# Computed surface energy, ionisation energy and mean nearest-neighbour distance of films with (101) faces

Calculations with PBEsol in GPAW 26.7.0 gave surface energy, ionisation energy and mean nearest-neighbour distance for 13 films with (101) faces. The table collects the results.

```
crystal        crystal structure    film  surface energy (J/m²)  ionisation energy (eV)  mean nearest-neighbour distance (Å)
GeO2(101)                 rutile   9.7 Å                    1.7                    7.35                                1.829
SiO2(101)                 rutile   4.5 Å                    1.2                    7.59                                1.615
PtS(101)                P4_2/mmc   9.0 Å                    0.9                    5.43                                2.263
SrNi2As2(101)             I4/mmm   3.8 Å                    0.9                    4.75                                2.405
BaZn2P2(101)              I4/mmm   7.6 Å                    0.7                    4.61                                2.546
ZnGa2S4(101)               I-42m   9.3 Å                    0.7                    6.29                                2.241
Bi2SeO2(101)              I4/mmm   3.7 Å                    0.4                    5.14                                2.272
InTlTe2(101)              I4/mcm  10.8 Å                    0.4                    4.67                                2.894
NaGaTe2(101)              I4/mcm  13.0 Å                    0.4                    4.96                                2.761
GaTlTe2(101)              I4/mcm  10.5 Å                    0.4                    4.66                                2.755
SrCaF4(101)               P4/mmm   9.7 Å                    0.4                    7.81                                2.383
InTe(101)                 I4/mcm   5.4 Å                    0.2                    4.67                                2.875
BaSrCl4(101)              P4/mmm   8.2 Å                    0.2                    7.07                                3.012
```

At 3.012 Å, BaSrCl4(101) has the largest mean nearest-neighbour distance in the table. At the other end stands SiO2(101), with 1.615 Å. Crystals with a larger mean nearest-neighbour distance mostly have a lower surface energy. The rule has exceptions.

The tendency fails for BaZn2P2(101) and Bi2SeO2(101). The mean nearest-neighbour distance is 2.546 Å for BaZn2P2(101) and 2.272 Å for Bi2SeO2(101). The surface energy is 0.7 J/m² for BaZn2P2(101) and 0.4 J/m² for Bi2SeO2(101), so that of BaZn2P2(101) is higher. The tendency also fails for SrNi2As2(101) and ZnGa2S4(101). SrNi2As2(101) has the larger mean nearest-neighbour distance, with 2.405 Å compared with 2.241 Å. Its surface energy of 0.9 J/m² is nonetheless higher than the value of 0.7 J/m² for ZnGa2S4(101).